For 17 crystals that contain calcium, band gaps were calculated with PBE+D3(BJ) using Quantum ESPRESSO 7.5. The results are given below. Prior to these calculations, all structures were relaxed with PBEsol. The mean atomic mass is not a calculated result. It follows directly from the chemical formula. The calculations leave open whether every crystal here can be made. Several may exist only on paper.

```
crystal             band gap (eV)  mean atomic mass (u)
CaBi2 (Cmcm)                0.000                   153
SrCaSbI (P4/mmm)            0.000                    94
Ca8Bi4SO (Cmmm)             0.817                    86
CaAgAs (P-62m)              0.000                    74
Ca2AuN (Cmcm)               0.000                    73
Ca3BiP (Pmm2)               0.000                    72
SrCaPI (Pmm2)               0.763                    71
Ca2SbBr (P-6m2)             1.315                    70
Ca3Ag3As2P (P-62m)          0.000                    69
CaMg2Sb2 (P-3m1)            0.735                    66
Ca3Ag3AsP2 (P-6)            0.000                    65
Ca3SbP (Pmm2)               0.321                    55
Ca3AsP (Pmm2)               1.201                    45
Ca6AsPN2 (P4/mmm)           0.696                    37
Ca3CdO4 (Cmmm)              2.739                    37
CaZnO2 (C2/m)               2.531                    34
Ca2Mg2OF6 (Pmmn)            4.774                    24
```

Series with one element varied down a group: Ca3AsP 1.201 eV, Ca3SbP 0.321 eV, Ca3BiP 0.000 eV. The band gap decreases at each step. On the whole, mean atomic mass decreases as band gap increases. Entries with a larger band gap mostly show a lower mean atomic mass. The tendency does not hold for Ca8Bi4SO compared with Ca3Ag3AsP2. Although the band gap of Ca8Bi4SO is larger (0.817 eV against 0.000 eV), its mean atomic mass, 86 u, is higher than the 65 u of Ca3Ag3AsP2. Another exception occurs for Ca2SbBr relative to Ca6AsPN2. Band gap: 1.315 eV for Ca2SbBr, 0.696 eV for Ca6AsPN2, so the band gap of Ca2SbBr is larger. Mean atomic mass: 70 u for Ca2SbBr, 37 u for Ca6AsPN2, so the mean atomic mass of Ca2SbBr is higher. The 4 crystals that contain oxygen have a mean band gap of 2.715 eV. The others have a mean of 0.387 eV.